# Results for crystals that contain phosphorus: Young's modulus and formation energy

The Young's modulus and formation energy of 12 crystals that contain phosphorus were computed at the SevenNet-0 level with SevenNet 0.13.0. The table below collects the results.

| crystal | structure | Young's modulus (GPa) | formation energy (eV/atom) |
|---|---|---|---|
| AlGaSbP | P3m1 | 58 | -0.3039 |
| Y4PS3 | Pm-3m | 94 | -1.9799 |
| MnCoAs2P2 | P2/m | 124 | -0.4123 |
| Ga5AsP4 | I-4m2 | 76 | -0.4095 |
| AlTlAsP | P3m1 | 52 | -0.1603 |
| Ca3Ag3As2P | P-62m | 59 | -0.7650 |
| Mg3AsP | Cmme | 77 | -0.5191 |
| Ga3In3Sb3As2P | Pm | 43 | -0.1803 |
| AlInAsP | P3m1 | 70 | -0.3703 |
| BP | zinc blende | 185 | -0.4482 |
| In6AsP5 | P3m1 | 71 | -0.2128 |
| TaWMoP3 | R3 | 177 | -0.6662 |

At 185 GPa, BP showed the highest Young's modulus of the table. Ga3In3Sb3As2P showed the lowest Young's modulus, at 43 GPa. A higher formation energy generally went together with a lower Young's modulus.

One exception was MnCoAs2P2: its formation energy was higher than that of Ca3Ag3As2P (-0.4123 eV/atom against -0.7650 eV/atom), yet its Young's modulus was higher (124 GPa against 59 GPa). BP also departed from the tendency when compared with Y4PS3. Its formation energy was higher (-0.4482 eV/atom against -1.9799 eV/atom), but its Young's modulus was higher (185 GPa against 94 GPa). Of the entries, 8 contain arsenic. Their mean Young's modulus was 72 GPa, compared with 128 GPa for the others.